## Results for point defects in crystals that contain iron: maximum atomic spin moment and density of states near the Fermi level

For this sheet I ran HSE06 calculations in the unnamed plane-wave code on 11 point defects in crystals that contain iron. The table gives the resulting maximum atomic spin moment and density of states near the Fermi level. All structures were first relaxed with PBEsol, and I used them as they were.

| crystal | crystal structure | defect | max. spin moment of an atom (μB) | DOS within 0.4 eV of the Fermi level (states/eV per atom) |
|---|---|---|---|---|
| Fe5SiB2 | I4/mcm | Ge-doped, cell of 32 atoms | 2.81 | 0.28 |
| FeCo2Si | Heusler | Al-doped, cell of 32 atoms | 3.35 | 0.11 |
| Fe | fcc | far pair of Ir dopants, cell of 27 atoms | 3.01 | 0.50 |
| FeNiPt2 | P4/mmm | 25% Co | 3.71 | 0.26 |
| Fe2Co3Ge | P-3m1 | Cr-doped, cell of 36 atoms | 3.32 | 0.14 |
| FePd3 | Cu3Au type | Ag-doped, cell of 32 atoms | 3.83 | 0.36 |
| Zr6Al2Fe | P-62m | Fe-on-Zr antisite (13-fold site), cell of 27 atoms | 3.40 | 0.72 |
| Fe11Si5 | Pm-3m | Ge-doped, cell of 32 atoms | 2.95 | 0.42 |
| Fe3Ge | P6_3/mmc | Ni-doped, cell of 24 atoms | 2.94 | 0.34 |
| Fe6Ge2B | P-62m | Fe vacancy (13-fold site), cell of 26 atoms | 2.79 | 0.31 |
| FeNi3 | Cu3Au type | Be-doped, cell of 32 atoms | 3.51 | 0.21 |

I find the highest density of states near the Fermi level for the Fe-on-Zr antisite in Zr6Al2Fe (0.72 states/eV per atom) and the lowest for Al-doped FeCo2Si (0.11 states/eV per atom). The density of states near the Fermi level and the maximum atomic spin moment do not appear to be related in any clear way here.